## Computed mean nearest-neighbour distance, Debye temperature, maximum zone-centre phonon frequency without LO shift and shear modulus of crystals that contain platinum

Calculated values (EAM, LAMMPS) of the mean nearest-neighbour distance, Debye temperature, maximum zone-centre phonon frequency without LO shift and shear modulus are listed for 15 crystals that contain platinum.

```
crystal             mean nearest-neighbour distance (Å)  elastic Debye temperature (K)  max. phonon at Γ, no LO shift (cm⁻¹)  shear modulus (GPa)
Fe2Co3Pt (Cmmm)                                  2.4276                            383                                318.78                 77.8
Fe5Co6Pt (Pmmm)                                  2.4401                            401                                320.13                 73.5
Fe2CoPt (Cmcm)                                   2.4434                            372                                319.09                 82.9
FeNi2Pt (Pmma)                                   2.4828                            299                                290.37                 53.8
FeCo2Ni4Pt (P-4m2)                               2.4951                            358                                306.92                 64.2
Fe2NiPt (Pmmm)                                   2.4974                            269                                279.63                 42.9
FeNiPt2 (P3m1)                                   2.5192                            261                                293.00                 53.8
Fe2NiPt (R-3m)                                   2.5210                            269                                278.33                 42.7
Co2Ni3Pd2Pt (Pmm2)                               2.5468                            321                                270.30                 57.8
Cu6Pt (R-3m)                                     2.5511                            281                                270.57                 41.9
Ni2PdPt (P2/m)                                   2.6037                            294                                272.05                 57.0
CoCuPt2 (P2/m)                                   2.6146                            271                                247.80                 59.0
Cu3AgPt2 (Pm)                                    2.6193                            247                                242.77                 43.4
Pd3Pt5 (I4/mmm)                                  2.7529                            259                                209.68                 64.8
Ti4Al7Pt (Pmmm)                                  2.8209                            300                                296.50                 25.0
```

In most cases, the crystal with the higher Debye temperature also has the higher maximum zone-centre phonon frequency without LO shift. This does not hold for Co2Ni3Pd2Pt and FeNiPt2. The Debye temperature of Co2Ni3Pd2Pt, 321 K, exceeds the 261 K of FeNiPt2, but the maximum zone-centre phonon frequency without LO shift of Co2Ni3Pd2Pt is lower: 270.30 cm⁻¹ against 293.00 cm⁻¹.